For 12 point defects in crystals that contain cobalt, I calculated the maximum atomic spin moment and defect formation energy with r2SCAN, using the unnamed plane-wave code. The values are collected below.

| crystal | crystal structure | defect | max. spin moment of an atom (μB) | defect formation energy (eV) |
|---|---|---|---|---|
| TiCoF6 | Fm-3m | F vacancy, cell of 31 atoms | 2.5 | 3.645 |
| Mn3Co2Ni7 | P2/m | Ni vacancy (site 4 of 5), cell of 23 atoms | 3.6 | 1.962 |
| Co5Ni4 | I4/mmm | Co vacancy (next to 8 Co and 4 Ni), cell of 26 atoms | 2.0 | 1.729 |
| TaCo4Ir | F-43m | Co vacancy, cell of 23 atoms | 1.9 | 1.276 |
| Th2Co17 | R-3m | Th vacancy, cell of 37 atoms | 2.0 | 3.530 |
| FeCo | P2_1/m | Fe-on-Co antisite, cell of 32 atoms | 2.9 | −0.327 |
| Al3FeCo4 | Im-3m | Co vacancy, cell of 31 atoms | 2.9 | 1.777 |
| Fe9CoPt2 | P2/m | Fe vacancy (site 6 of 6), cell of 23 atoms | 3.2 | 1.559 |
| CoNi9Pd2 | P4/mmm | Pd vacancy, cell of 47 atoms | 2.1 | 1.710 |
| NbAlCo2 | Heusler | Al vacancy, cell of 31 atoms | 1.1 | 4.444 |
| Co9Ge4B2 | I-42m | Co interstitial, cell of 31 atoms | 1.2 | 0.996 |
| Co7RuSi8 | R3 | Si vacancy (site 4 of 4), cell of 31 atoms | 0.9 | 1.803 |

The defect formation energy ranges from −0.327 eV for the Fe-on-Co antisite in FeCo to 4.444 eV for the Al vacancy in NbAlCo2. In this set of crystals, the maximum atomic spin moment and the defect formation energy do not appear to be related in any clear way.

These are neutral defects. Their energies correspond to atoms being exchanged with the pure elements.